## Calculated bulk modulus, formation energy, volume per atom and Young's modulus for crystals of space group P4/m

This entry covers 7 crystals of space group P4/m. Their bulk modulus, formation energy, volume per atom and Young's modulus come from PBEsol calculations run in VASP 6.6.1.

```
crystal    bulk modulus (GPa)  formation energy (eV/atom)  volume per atom (Å³)  Young's modulus (GPa)
Ni8WMo                  257.7                       -0.12                11.246                  272.9
LaYB4C4                 177.5                       -0.47                10.685                  297.4
Sr2ZrTiO6               166.4                       -3.32                12.834                  254.7
Sr2HfSnO6               160.8                       -2.93                13.386                  241.1
Sr2ZrHfO6               160.2                       -3.45                13.634                  247.6
Li2ZrWO6                142.8                       -2.52                11.616                  212.4
Na2TaNbO6               140.3                       -2.66                11.896                  264.1
```

Crystals with a higher formation energy mostly have a smaller volume per atom. Ni8WMo does not fit this tendency. Its formation energy is higher than that of LaYB4C4 (-0.12 eV/atom against -0.47 eV/atom), yet its volume per atom is larger (11.246 Å³ against 10.685 Å³).

On average, the formation energy comes to -3.23 eV/atom for the 3 crystals that contain strontium and to -1.44 eV/atom for the remaining ones. Of all the crystals listed, Ni8WMo comes out with the highest formation energy (-0.12 eV/atom), while Sr2ZrHfO6 has the lowest (-3.45 eV/atom). Whether all of these crystals can be made is not something these calculations show. A few of them exist only on paper.